**Outward shift of the neighbours, defect formation energy and density of states near the Fermi level computed for a set of thorium vacancies**

The table lists the outward shift of the neighbours, defect formation energy and density of states near the Fermi level of 13 thorium vacancies, calculated with PBEsol in the unnamed plane-wave code.

| crystal | crystal structure | defect | mean outward shift of neighbours (Å) | defect formation energy (eV) | DOS within 0.4 eV of the Fermi level (states/eV per atom) |
|---|---|---|---|---|---|
| ThSc3As4 | Pm-3m | Th vacancy, cell of 31 atoms | -0.118 | 4.1 | 0.262 |
| ThCu2 | P6/mmm | Th vacancy, cell of 35 atoms | -0.057 | 3.2 | 0.716 |
| ThRu3B2 | P6/mmm | Th vacancy, cell of 35 atoms | -0.039 | 3.3 | 0.658 |
| ThSi2 | I4_1/amd | Th vacancy, cell of 29 atoms | -0.036 | 4.0 | 0.658 |
| ThGa | Pnma | Th vacancy (site 2 of 2), cell of 31 atoms | -0.034 | 2.4 | 0.908 |
| Th2Ga | I4/mcm | Th vacancy, cell of 23 atoms | -0.030 | 3.0 | 1.135 |
| ThGaIr | P-62m | Th vacancy, cell of 26 atoms | -0.021 | 4.4 | 0.679 |
| ThSb2 | Cmme | Th vacancy, +1.5% biaxial strain in the (110) plane, cell of 23 atoms | -0.017 | 2.6 | 0.659 |
| Th2SiGe | Pmc2_1 | Th vacancy (next to 4 Ge and 3 Si), cell of 31 atoms | 0.005 | 3.5 | 0.737 |
| ThRu2Ge2 | I4/mmm | Th vacancy, cell of 24 atoms | 0.007 | 5.0 | 0.559 |
| ThTiB4 | Cmmm | Th vacancy, cell of 23 atoms | 0.010 | 6.2 | 0.359 |
| ThCu2H2 | P6/mmm | Th vacancy, cell of 29 atoms | 0.044 | 4.6 | 0.427 |
| ThAgPO | P4/nmm | Th vacancy, cell of 31 atoms | 0.228 | 7.6 | 0.364 |

The values of defect formation energy span from 7.6 eV for the Th vacancy in ThAgPO down to 2.4 eV for the Th vacancy in ThGa. As a tendency, the density of states near the Fermi level and the defect formation energy move in opposite directions.

The tendency does not hold for the Th vacancy in Th2SiGe and the Th vacancy in ThSb2. Although the Th vacancy in Th2SiGe has a higher density of states near the Fermi level, 0.737 states/eV per atom against 0.659 states/eV per atom, its defect formation energy of 3.5 eV is higher than the 2.6 eV of the Th vacancy in ThSb2. Another exception concerns the Th vacancy in ThRu2Ge2 and the Th vacancy in ThSc3As4. The density of states near the Fermi level of the Th vacancy in ThRu2Ge2 is higher (0.559 states/eV per atom against 0.262 states/eV per atom), but its defect formation energy is higher (5.0 eV against 4.1 eV for the Th vacancy in ThSc3As4).

Every defect carries no charge. The reference for exchanged atoms is the pure elements.